**Calculated work function, mean nearest-neighbour distance and density of states near the Fermi level for films with (100) faces that contain silicon**

Here we look at 13 films with (100) faces that contain silicon. For each one, the table gives the work function, mean nearest-neighbour distance and density of states near the Fermi level as calculated with PBEsol using VASP.

| crystal | crystal structure | film | work function (eV) | mean nearest-neighbour distance (Å) | DOS within 0.2 eV of the Fermi level (states/eV per atom) |
|---|---|---|---|---|---|
| TiCoSi(100) | Pnma | 12.1 Å | 4.9 | 2.327 | 0.92 |
| TiNiSi2(100) | Pmmn | 3.8 Å | 4.7 | 2.330 | 0.75 |
| Ni2SiGe(100) | P2_1 | 13.8 Å | 4.6 | 2.339 | 0.41 |
| TiPt4Si2Ge(100) | – | 10 Å, Ti at the surface | 4.5 | 2.446 | 0.47 |
| CoNiSi(100) | Pnma | 4.9 Å | 4.5 | 2.269 | 1.14 |
| ThAu2Si2(100) | I4/mmm | 6.5 Å | 4.5 | 2.585 | 0.54 |
| TiTaSi3Ge(100) | C2 | 8.4 Å | 4.4 | 2.564 | 0.57 |
| NdRh2Si2(100) | I4/mmm | 6.0 Å | 4.1 | 2.498 | 0.66 |
| TiSi(100) | – | 7 Å, Ti at the surface | 4.0 | 2.615 | 0.68 |
| TiSi2(100) | Fddd | 3.6 Å | 4.0 | 2.449 | 0.65 |
| Ti2Al3WSi3(100) | – | 8 Å, Al at the surface | 3.4 | 2.614 | 0.34 |
| NbAl2WSi2(100) | – | 8 Å, Al at the surface | 3.2 | 2.608 | 0.49 |
| ZrHf3Si4(100) | – | 14 Å, Zr at the surface | 2.7 | 2.550 | 0.53 |

Next, compare mean nearest-neighbour distance and work function. In this table, a larger mean nearest-neighbour distance usually goes along with a smaller work function. Exceptions do occur, such as ThAu2Si2(100) compared with TiSi2(100). With 2.585 Å against 2.449 Å, ThAu2Si2(100) has the larger mean nearest-neighbour distance, but its work function (4.5 eV) is larger than that of TiSi2(100) (4.0 eV). Another counterexample comes from TiSi(100) and ZrHf3Si4(100). If you look at the mean nearest-neighbour distance, TiSi(100) has the larger value (2.615 Å against 2.550 Å). Now look at the work function. Here TiSi(100) has 4.0 eV and ZrHf3Si4(100) has 2.7 eV, so the work function of TiSi(100) is larger than that of ZrHf3Si4(100). Looking down the column, TiCoSi(100) has the largest work function in the table (4.9 eV), while ZrHf3Si4(100) has the smallest (2.7 eV).